Results for films with (110) faces that contain arsenic: band gap and electron affinity

Using the unnamed code at the r2SCAN level, the band gap and electron affinity were computed for 16 films with (110) faces that contain arsenic, and the table below reports them.

```
crystal           crystal structure                     film  band gap (eV)  electron affinity (eV)
NiAsO4(110)                  I4_1md                   13.2 Å            0.2                     7.4
PdAsSe(110)                   P2_13                    4.3 Å            0.2                     4.9
BAs(110)                zinc blende                   11.9 Å            0.4                     4.9
Cd2Ge2BiAs3(110)                  –   8 Å, Bi at the surface            0.5                     4.0
Be5Sn5As4P6(110)                  –  10 Å, As at the surface            0.6                     4.6
BeSnAs2(110)                  I-42d                   15.8 Å            0.6                     4.5
GaAlAs2(110)                  I-42d                    6.0 Å            0.6                     4.8
Cd2Ge2As3N(110)                   –    8 Å, N at the surface            0.8                     4.3
Ga2SbAs(110)                      –   9 Å, As at the surface            0.9                     4.0
InAs(110)               zinc blende                   10.8 Å            1.0                     4.1
CdGeAs2(110)                  I-42d                    4.2 Å            1.2                     4.4
BiAsSe(110)                    Pnma                    5.2 Å            1.2                     3.2
Sr2ZnAsP(110)                Cmc2_1                    8.2 Å            1.4                     1.7
Ga3AsN2(110)                 Cmc2_1                   10.3 Å            1.6                     4.1
Mn2As2O7(110)                  C2/m                   10.4 Å            1.6                     4.2
In2AsP(110)                   I-42d                    4.3 Å            2.0                     3.5
```

A mean band gap of 1.3 eV is found for the 3 crystals that contain phosphorus, and one of 0.8 eV for the remaining crystals. In general, a larger electron affinity goes along with a smaller band gap in these crystals, with some exceptions. A counterexample appears with CdGeAs2(110) and Cd2Ge2BiAs3(110): with 4.4 eV against 4.0 eV, CdGeAs2(110) has the larger electron affinity, and still its band gap is larger, at 1.2 eV compared with 0.5 eV.